## Calculated lattice parameter b, Debye temperature and lattice parameter a of crystals of space group P2_1/c that contain oxygen

All of the numbers in the following table come from calculations with PET-OMat-S, run in UPET. They give the lattice parameter b, Debye temperature and lattice parameter a of 9 crystals of space group P2_1/c that contain oxygen.

```
crystal,b (Å),elastic Debye temperature (K),a (Å)
TaIrO4,4.8686,453,5.71
TaVO4,4.7544,549,5.68
TaFeO4,4.7503,443,5.65
IrMoO4,4.6271,469,5.63
HfVO4,4.7162,554,5.62
ZrO2,5.2364,552,5.20
HfO2,5.1812,459,5.15
VO2,4.8710,708,4.86
TiO2,4.9033,654,4.85
```

Of all the crystals listed, VO2 has the highest Debye temperature (708 K) and TaFeO4 the lowest (443 K). In most cases, the crystal with the higher Debye temperature of a pair is also the one whose lattice parameter a is smaller, so one property tends to fall as the other rises. The comparison of TaVO4 with HfO2 goes against the trend. Although TaVO4 has the higher Debye temperature of the two, 549 K rather than 459 K, its lattice parameter a is larger: 5.68 Å against 5.15 Å. The mean Debye temperature is 604 K for the 3 crystals that contain vanadium and 505 K for the crystals that remain. Going down a group of the periodic table, the Debye temperature drops steadily in the series TiO2 654 K, ZrO2 552 K, HfO2 459 K.